# Lead-doped crystals that contain oxygen, calculated gap between filled and empty levels and maximum atomic spin moment

Calculated gap between filled and empty levels and maximum atomic spin moment of 14 lead-doped crystals that contain oxygen (r2SCAN, VASP). All calculations used structures relaxed earlier with PBEsol.

| crystal | crystal structure | defect | gap between filled and empty levels (eV) | max. spin moment of an atom (μB) |
|---|---|---|---|---|
| AlGaO3 | C2/m | Pb-doped, cell of 30 atoms | 0.05 | 0.184 |
| RbAgO | I4/mmm | Pb-doped, cell of 36 atoms | 0.31 | 0.195 |
| ScGa2InO6 | R3 | Pb-doped, cell of 40 atoms | 0.28 | 0.210 |
| AlBiO3 | R3c | Pb-doped, cell of 40 atoms | 0.18 | 0.214 |
| Sc2AlGaO6 | R3 | Pb-doped, cell of 40 atoms | 0.45 | 0.215 |
| ScAlIn2O6 | R3 | Pb-doped, cell of 40 atoms | 0.09 | 0.241 |
| Sc3InO6 | R3 | Pb-doped, cell of 40 atoms | 0.43 | 0.242 |
| NaScO2 | R-3m | Pb-doped, cell of 28 atoms | 0.34 | 0.248 |
| AlGaIn2O6 | P-6m2 | Pb-doped, cell of 30 atoms | 0.00 | 0.254 |
| Al2O3 | R-3c | Pb-doped, cell of 40 atoms | 0.48 | 0.282 |
| LiAl4Cu3O8 | C2 | Pb-doped, cell of 32 atoms | 0.00 | 0.429 |
| Li3PO4 | P-43n | Pb-doped, cell of 32 atoms | 1.54 | 0.602 |
| Li7NbO6 | R3 | Pb-doped, cell of 28 atoms | 0.00 | 0.671 |
| CuCrO2 | C2/m | Pb-doped, cell of 32 atoms | 0.39 | 2.828 |

The gap between filled and empty levels does not follow the maximum atomic spin moment in any clear way here.